**Density of states near the Fermi level and work function of films that contain tin**

For 13 films that contain tin I have computed the density of states near the Fermi level and work function with PBEsol, using SIESTA 5.4.2. The results are collected in the table below. The crystal structures used here had previously been relaxed with PBE.

| crystal | crystal structure | film | DOS within 0.2 eV of the Fermi level (states/eV per atom) | work function (eV) |
|---|---|---|---|---|
| Si2Ge2SnC(100) | Imm2 | 5.8 Å | 0.31 | 4.739 |
| SnGeSiC(11-20) | R3m | 9.4 Å | 0.33 | 4.478 |
| Ge3Sn4(001) | C2/m | 6.2 Å | 0.34 | 4.072 |
| ZnNiSn8(100) | C222 | 6.5 Å | 0.34 | 4.034 |
| CuAgSn(001) | I4/mmm | 12.8 Å | 0.35 | 4.283 |
| ZnCuSn(110) | Fmmm | 9.1 Å | 0.36 | 4.186 |
| GeSnC2(11-20) | R3m | 3.4 Å | 0.39 | 4.116 |
| Si2GeSnC2(010) | Cm | 5.2 Å | 0.41 | 4.894 |
| CuSn4(110) | Ccce | 8.5 Å | 0.42 | 4.006 |
| La2Au2SnAs(11-20) | P-6m2 | 7.0 Å | 0.44 | 3.738 |
| SnBi2(11-20) | – | 14 Å, Sn at the surface | 0.48 | 3.992 |
| CuAuSn8(010) | C222 | 12.2 Å | 0.50 | 3.997 |
| LaNi2SiSn(100) | I4mm | 4.3 Å | 0.69 | 3.505 |

I find that density of states near the Fermi level and work function tend to move in opposite directions: where the density of states near the Fermi level is higher, the work function is usually smaller. A counterexample: Si2GeSnC2(010) (density of states near the Fermi level 0.41 states/eV per atom, work function 4.894 eV) and Ge3Sn4(001) (density of states near the Fermi level 0.34 states/eV per atom, work function 4.072 eV). The density of states near the Fermi level of Si2GeSnC2(010) is higher, yet its work function is larger. Among the crystals that contain germanium, of which there are 5, the density of states near the Fermi level averages 0.36 states/eV per atom, while among the rest it averages 0.45 states/eV per atom.